# Crystals that contain phosphorus and their calculated net spin moment per atom and formation energy

The table below lists the net spin moment per atom and formation energy of 9 crystals that contain phosphorus, which we calculate with PBE+U in VASP 6.6.1.

| crystal | structure | net moment per atom (μB) | formation energy (eV/atom) |
|---|---|---|---|
| Gd2AlNi7P3 | I-4m2 | 1.1 | -0.841 |
| Gd3Ni7P4 | C2/m | 1.5 | -0.848 |
| GdPt2P2 | P4/nmm | 1.4 | -0.937 |
| Gd14Pb3P12 | R3 | 3.6 | -1.004 |
| VMn2PO7 | Cm | 0.9 | -2.463 |
| Mn3P2O8 | P2_1/c | 0.4 | -2.547 |
| VMnP2O8 | P2_1/m | 0.5 | -2.568 |
| SrFe2P4O14 | P-1 | 0.0 | -2.642 |
| VPO4 | Cmcm | 0.0 | -2.709 |

- For the crystals that contain oxygen, 5 in number, the mean net spin moment per atom is 0.4 μB, while the remaining crystals average 1.9 μB.
- On the whole, the formation energy rises with the net spin moment per atom, with some exceptions.
- Compared with Gd2AlNi7P3, Gd14Pb3P12 has a larger net spin moment per atom, 3.6 μB against 1.1 μB, but a formation energy that is lower, -1.004 eV/atom against -0.841 eV/atom.